Calculated density, density of states near the Fermi level and Fermi velocity of 11 crystals of three elements are collected in the table. All values were obtained with r2SCAN in the unnamed code.

| crystal | structure | density (g/cm³) | DOS within 0.2 eV of the Fermi level (states/eV per atom) | mean Fermi velocity (×10⁵ m/s) |
|---|---|---|---|---|
| ScInTe2 | R-3m | 5.586 | 0.211 | 2.4 |
| GaInSb2 | C222 | 6.953 | 0.365 | 11.2 |
| Nb2AsP | Imm2 | 7.221 | 0.160 | 3.3 |
| InCuSn | half-Heusler | 7.702 | 0.344 | 11.6 |
| FeNiSb | half-Heusler | 7.866 | 1.181 | 2.4 |
| ZrTaC2 | P-4m2 | 8.137 | 0.328 | 6.0 |
| NbCrMo | P3m1 | 8.885 | 0.569 | 6.4 |
| NbAlRh2 | P4/mmm | 9.367 | 0.513 | 6.0 |
| TiTaC | P3m1 | 9.940 | 0.894 | 2.9 |
| VWGe | I4mm | 11.783 | 0.883 | 3.7 |
| AgRhRu2 | P3m1 | 11.845 | 0.997 | 4.3 |

- Where the density is higher, the density of states near the Fermi level is usually higher too.
- NbAlRh2 departs from this trend. Its density is higher than that of FeNiSb (9.367 g/cm³ against 7.866 g/cm³), yet its density of states near the Fermi level is lower (0.513 states/eV per atom against 1.181 states/eV per atom).
- The 3 crystals that contain indium have a mean density of 6.747 g/cm³, compared with 9.380 g/cm³ for the others.
- Of the crystals in the table, AgRhRu2 has the highest density (11.845 g/cm³) and ScInTe2 the lowest density (5.586 g/cm³).